Formation energy and mean nearest-neighbour distance for a set of crystals that contain zirconium

Calculated values of the formation energy and mean nearest-neighbour distance follow for 17 crystals that contain zirconium. The method is MACE-MPA-0, and the program is MACE.

```
crystal	structure	formation energy (eV/atom)	mean nearest-neighbour distance (Å)
ZrNbO4	P4/mmm	-2.93	2.196
Zr2Hf2CN3	P3m1	-1.51	2.286
ZrHfTiGeO8	I-4	-3.06	1.886
ZrMoSi	P-62m	-0.74	2.637
Zr2HfSnO8	I-4	-3.09	2.050
ZrNi	CsCl type	-0.35	2.794
ZrTiW12	Cmmm	0.01	2.745
Zr2TiGeO8	C2/m	-2.92	1.970
ZrTaSi2Ge2	C2	-0.40	2.665
ZrTiO4	Pc	-3.34	1.928
Zr4Hf3Pb	Pmm2	-0.02	3.143
Zr2HfO	C2/c	-1.43	2.260
ZrWSi2	Pmmm	-0.13	2.615
ZrSn2Pb3O9	Cm	-1.89	2.131
ZrTiGe2O8	I-4m2	-2.48	1.817
ZrOs2	P6_3/mmc	-0.39	2.728
Zr6Ga2Co	P-62m	-0.43	2.765
```

In the table, Zr4Hf3Pb has the largest mean nearest-neighbour distance, at 3.143 Å, and ZrTiGe2O8 has the smallest mean nearest-neighbour distance, at 1.817 Å. In most cases, a crystal whose mean nearest-neighbour distance is larger also has a higher formation energy. Zr2HfSnO8 and ZrTiGe2O8 run against this tendency. Zr2HfSnO8 has the larger mean nearest-neighbour distance, 2.050 Å against 1.817 Å, but its formation energy, -3.09 eV/atom, is lower than the -2.48 eV/atom of ZrTiGe2O8. Zr6Ga2Co and ZrWSi2 deviate too: the larger mean nearest-neighbour distance belongs to Zr6Ga2Co (2.765 Å, against 2.615 Å for ZrWSi2), but so does the lower formation energy (-0.43 eV/atom, against -0.13 eV/atom).